Calculated band gap, density and mean nearest-neighbour distance of crystals of space group Cc

Here you find 19 crystals of space group Cc with their band gap, density and mean nearest-neighbour distance, all calculated with r2SCAN using VASP.

| crystal | band gap (eV) | density (g/cm³) | mean nearest-neighbour distance (Å) |
|---|---|---|---|
| Ge3Sn | 0.0 | 5.921 | 2.5124 |
| Pd3PtSi3Ge | 0.0 | 9.160 | 2.4407 |
| Cu2HgPbSeS3 | 0.0 | 6.418 | 2.3746 |
| InAuSn3 | 0.0 | 8.798 | 2.8744 |
| Si3Ge4Sn | 0.3 | 4.465 | 2.4200 |
| CdGeAsP | 0.6 | 5.069 | 2.4203 |
| AlGaInSb3 | 0.8 | 5.141 | 2.6875 |
| BaPCl | 1.1 | 3.617 | 2.5635 |
| Al3GaSb4 | 1.1 | 4.503 | 2.6682 |
| TiSeS | 1.4 | 3.194 | 2.3127 |
| CdSiAsP | 1.5 | 4.536 | 2.3597 |
| AgHgAsS3 | 1.5 | 5.849 | 2.3435 |
| Cu2SiS3 | 1.7 | 3.997 | 2.1744 |
| Ti2N2O | 1.7 | 4.431 | 1.8900 |
| MgZn3O4 | 1.8 | 4.981 | 1.9679 |
| Al3GaP4 | 1.9 | 2.789 | 2.3666 |
| Zr2N2O | 2.4 | 5.822 | 2.0658 |
| Hf2N2O | 2.8 | 10.717 | 2.0464 |
| AlGa2N3 | 3.0 | 5.205 | 1.9071 |

As a rule, where the mean nearest-neighbour distance is larger, the band gap is smaller. Not every pair fits. The band gap of Al3GaSb4 is larger than that of Cu2HgPbSeS3 (1.1 eV against 0.0 eV), although the mean nearest-neighbour distance of Al3GaSb4 is larger (2.6682 Å against 2.3746 Å).